The table below lists the density of states near the Fermi level, maximum shift of a host atom and defect formation energy of 14 point defects in crystals that contain chromium. All values were calculated with r2SCAN in the unnamed code.

```
crystal    crystal structure                                      defect  DOS within 0.4 eV of the Fermi level (states/eV per atom)  max. shift of a host atom (Å)  defect formation energy (eV)
CrAg2O2                P-3m1         Ag-on-Cr antisite, cell of 35 atoms                                                      0.267                           0.22                         6.679
CrB                     Cmcm          Cr-on-B antisite, cell of 24 atoms                                                      0.618                           0.14                         4.192
TiCrMo2B4               Amm2                Mo vacancy, cell of 23 atoms                                                      0.435                           0.09                         3.950
HfCr2               P6_3/mmc  Cr vacancy (site 1 of 2), cell of 35 atoms                                                      0.905                           0.07                         3.579
Nb2Cr2CN              P2_1/m  Cr vacancy (next to 1 C), cell of 23 atoms                                                      0.450                           0.09                         3.103
Cr3B2                 P4/mbm                 B vacancy, cell of 29 atoms                                                      0.704                           0.05                         1.802
CrMo3C2N2              P-6m2                 C vacancy, cell of 31 atoms                                                      0.464                           0.08                         1.639
CrMo3N4                P-6m2            H interstitial, cell of 33 atoms                                                      0.543                           0.05                         1.597
Cr2FeS4               spinel                Fe vacancy, cell of 27 atoms                                                      0.215                           0.07                         0.971
CrMoCN                 P-6m2           C-on-N antisite, cell of 32 atoms                                                      0.367                           0.01                         0.911
NbCr2            cubic Laves         Cr-on-Nb antisite, cell of 24 atoms                                                      0.892                           0.05                         0.786
CrAl                  P4/nmm            H interstitial, cell of 33 atoms                                                      0.456                           0.08                         0.110
Nb2CrWN2                P4mm          Nb-on-W antisite, cell of 24 atoms                                                      0.321                           0.03                        −0.230
TiCrC2                  R-3m         Ti-on-Cr antisite, cell of 28 atoms                                                      0.484                           0.05                        −2.200
```

No crystal here exceeds the Cr vacancy in HfCr2 in density of states near the Fermi level, which reaches 0.905 states/eV per atom, and none falls below the Fe vacancy in Cr2FeS4, which comes to 0.215 states/eV per atom. The density of states near the Fermi level and the maximum shift of a host atom show no clear relation in this table. All defects considered here are neutral. Their energies refer to atoms exchanged with the pure elements.